## Computed density and electron mean free path at 300 K of selected crystals with the cubic Laves structure

The table below lists the density and electron mean free path at 300 K of 11 crystals with the cubic Laves structure, calculated with PBEsol in the unnamed code.

| crystal | density (g/cm³) | electron mean free path at 300 K (nm) |
|---|---|---|
| HfZn2 | 10.9 | 1.85 |
| CaPt2 | 13.0 | 4.72 |
| CaNi2 | 5.9 | 6.31 |
| SrAl2 | 3.4 | 7.81 |
| CaPd2 | 7.6 | 7.85 |
| SrPd2 | 8.5 | 11.06 |
| ZrW2 | 14.0 | 14.01 |
| Cu2Au | 13.6 | 14.06 |
| InCu2 | 9.3 | 18.69 |
| Cu2Pt | 14.3 | 20.33 |
| NaAg2 | 6.6 | 27.14 |

The electron mean free path at 300 K is longest for NaAg2 and shortest for HfZn2, with values of 27.14 nm and 1.85 nm. For the crystals listed, the density and the electron mean free path at 300 K appear to be unrelated in any clear way. The series CaNi2 6.31 nm, CaPd2 7.85 nm, CaPt2 4.72 nm replaces one element by the next heavier one in its group, yet the electron mean free path at 300 K does not change in one direction throughout. For the 3 crystals in the table that contain calcium, the mean electron mean free path at 300 K comes to 6.29 nm. The remaining crystals have a mean of 14.37 nm.